### Bulk modulus, formation energy and density of crystals that contain silicon, calculated values

I computed the bulk modulus, formation energy and density for 7 crystals that contain silicon with PET-OMat-S, using UPET 0.3.1, and collect the results in the following table. Unlike the other columns, the mean atomic mass comes from the formula and not from any calculation.

| crystal | mean atomic mass (u) | bulk modulus (GPa) | formation energy (eV/atom) | density (g/cm³) |
|---|---|---|---|---|
| Co2NiRuSi8 (I4/mmm) | 42 | 159.24 | -0.3933 | 5.105 |
| HfNb3Si4 (Pm) | 71 | 177.53 | -0.6395 | 7.422 |
| SiGe7Sn2 (Imm2) | 77 | 51.93 | 0.0473 | 4.964 |
| TiNbCo2Si2 (P2_1/m) | 52 | 190.17 | -0.7668 | 6.572 |
| HfTi3Si4Ge4 (C2) | 60 | 121.33 | -0.4529 | 6.393 |
| Ni7RuSi4 (P-3m1) | 52 | 211.63 | -0.4830 | 7.694 |
| Ti3WSi4 (Pmm2) | 55 | 154.67 | -0.3943 | 6.132 |

The bulk modulus is highest for Ni7RuSi4, with 211.63 GPa, and lowest for SiGe7Sn2, with 51.93 GPa. In most cases, the crystal with the higher density also has the higher bulk modulus. The tendency does not hold for HfTi3Si4Ge4 and Co2NiRuSi8: although the density of HfTi3Si4Ge4 (6.393 g/cm³) is higher than that of Co2NiRuSi8 (5.105 g/cm³), the bulk modulus of HfTi3Si4Ge4 (121.33 GPa) is lower than that of Co2NiRuSi8 (159.24 GPa).